# Computed density and volume per atom of elemental crystals

I ran PBE+D3(BJ) calculations in the unnamed code for 15 elemental crystals, and the table gives the resulting density and volume per atom.

| crystal | structure | density (g/cm³) | volume per atom (Å³) |
|---|---|---|---|
| N | P-3m1 | 1.0 | 23.1 |
| N | P4_2/mnm | 1.0 | 22.3 |
| F | P-1 | 1.7 | 18.1 |
| Cs | I4_1/amd | 1.8 | 125.2 |
| C | P6/mmm | 2.1 | 9.4 |
| C | P6_3mc | 2.2 | 8.9 |
| Al | Cmcm | 2.7 | 16.7 |
| Al | I4mm | 2.8 | 15.8 |
| C | diamond | 3.5 | 5.6 |
| Se | P2_1/c | 4.6 | 28.3 |
| Se | R-3 | 5.2 | 25.2 |
| Ga | Cmcm | 5.7 | 20.2 |
| Te | P3_121 | 6.6 | 32.1 |
| Ag | Pm-3m | 9.0 | 19.9 |
| Ta | Pm-3n | 16.5 | 18.2 |

For F the volume per atom is 18.1 Å³, and for Ta it is 18.2 Å³, so the two are close. Their densities, however, are 1.7 g/cm³ and 16.5 g/cm³. In this set of crystals, the volume per atom and the density do not appear to be related in any clear way. Dividing the mean atomic mass (in u) by the volume per atom (in Å³) and multiplying by 1.6605 gives the density in g/cm³.